For 8 point defects in crystals that contain indium, the maximum shift of a host atom, density of states near the Fermi level and outward shift of the neighbours below were calculated with PBEsol in VASP.

| crystal | crystal structure | defect | max. shift of a host atom (Å) | DOS within 0.4 eV of the Fermi level (states/eV per atom) | mean outward shift of neighbours (Å) |
|---|---|---|---|---|---|
| GaInSe2 | P4/mmm | Se vacancy (next to 2 Ga and 4 In), cell of 31 atoms | 1.33 | 0.33 | -0.34 |
| In | R-3m | In vacancy, cell of 26 atoms | 0.16 | 0.44 | -0.10 |
| InAgSe2 | P4/nmm | In-on-Ag antisite, cell of 32 atoms | 0.14 | 0.28 | -0.01 |
| AlInPt | I-4m2 | Pt-on-In antisite, +3.6% biaxial strain in the (001) plane, cell of 24 atoms | 0.14 | 0.40 | -0.07 |
| In2Pt | antifluorite | In vacancy, cell of 23 atoms | 0.11 | 0.39 | 0.08 |
| AlIn2SbP2 | P-3m1 | Al vacancy, cell of 23 atoms | 0.10 | 0.41 | 0.10 |
| InNi2CuSb | P3m1 | In-on-Sb antisite, cell of 30 atoms | 0.08 | 0.42 | 0.02 |
| LuMgGa3In3 | P-4m2 | Mg-on-Lu antisite, cell of 32 atoms | 0.06 | 0.43 | -0.03 |

Where the outward shift of the neighbours is larger, the maximum shift of a host atom is mostly smaller. The In vacancy in In2Pt runs against this: its outward shift of the neighbours is larger than that of the Mg-on-Lu antisite in LuMgGa3In3 (0.08 Å against -0.03 Å), but its maximum shift of a host atom is larger (0.11 Å against 0.06 Å). The outward shift of the neighbours ranges from -0.34 Å for the Se vacancy in GaInSe2 to 0.10 Å for the Al vacancy in AlIn2SbP2.